### How crystals of space group Pnnm that contain carbon differ in lattice parameter b and density

None of the values below were measured. The lattice parameter b and density of these 7 crystals of space group Pnnm that contain carbon were calculated with HSE06 in the unnamed plane-wave code.

| crystal | b (Å) | density (g/cm³) |
|---|---|---|
| Zr2CN | 5.5696 | 6.98 |
| Hf2CN | 5.5107 | 13.17 |
| Nb2C | 5.5084 | 7.93 |
| Ta2C | 5.5068 | 15.10 |
| W2C | 5.2559 | 17.09 |
| Mo2C | 5.2202 | 9.29 |
| Ti2CN | 5.1347 | 5.22 |

W2C tops the list for density with 17.09 g/cm³, while Ti2CN comes last with 5.22 g/cm³. Knowing the density of a crystal here says little about its lattice parameter b. Consider Ti2CN 5.22 g/cm³, Zr2CN 6.98 g/cm³, Hf2CN 13.17 g/cm³. Each step replaces one element by the one below it in the periodic table, and each step raises the density. Among the 3 crystals that contain nitrogen, the mean density is 8.46 g/cm³. For all the others it is 12.35 g/cm³.